For 10 crystals that contain gallium, the effective electron mass, effective hole mass and band gap were calculated with PBE+D3(BJ) using ABINIT. The values are given below. With PBE+D3(BJ), calculated band gaps tend to come out smaller than the measured values. These results say nothing about whether all the crystals can be produced. Some of them are purely hypothetical.

```
crystal,electron mass (mₑ),hole mass (mₑ),band gap (eV)
Al3Ga5S8 (P3m1),0.656,0.57,1.202
AlGa3Te2SeS (P3m1),0.161,0.35,0.600
GaInS2 (P-6m2),0.160,0.35,0.968
Al3Ga5Se8 (P3m1),0.488,0.32,0.980
Al2Ga2Te2SeS (P3m1),0.165,0.31,0.724
Al3GaTe2SeS (P3m1),0.442,0.28,0.685
Ga4TeSe2S (P3m1),0.117,0.26,0.336
Ga4Te2SeS (Cm),0.317,0.23,0.544
Al3Ga5Te8 (P3m1),0.305,0.21,0.322
Ga3InSe4 (P3m1),0.096,0.19,0.612
```

The smallest effective hole mass is obtained for Ga3InSe4 (0.19 mₑ) and the largest effective hole mass for Al3Ga5S8 (0.57 mₑ). Effective hole mass and band gap follow each other loosely: the crystals with a larger effective hole mass are mostly those with a larger band gap. A counterexample is given by Ga4TeSe2S and Ga3InSe4. Although Ga4TeSe2S has the larger effective hole mass (0.26 mₑ against 0.19 mₑ), a smaller band gap is obtained for it (0.336 eV against 0.612 eV). The series Al3Ga5S8 0.57 mₑ, Al3Ga5Se8 0.32 mₑ, Al3Ga5Te8 0.21 mₑ differs only in one element, taken from successive rows of the same group. The effective hole mass falls steadily along it.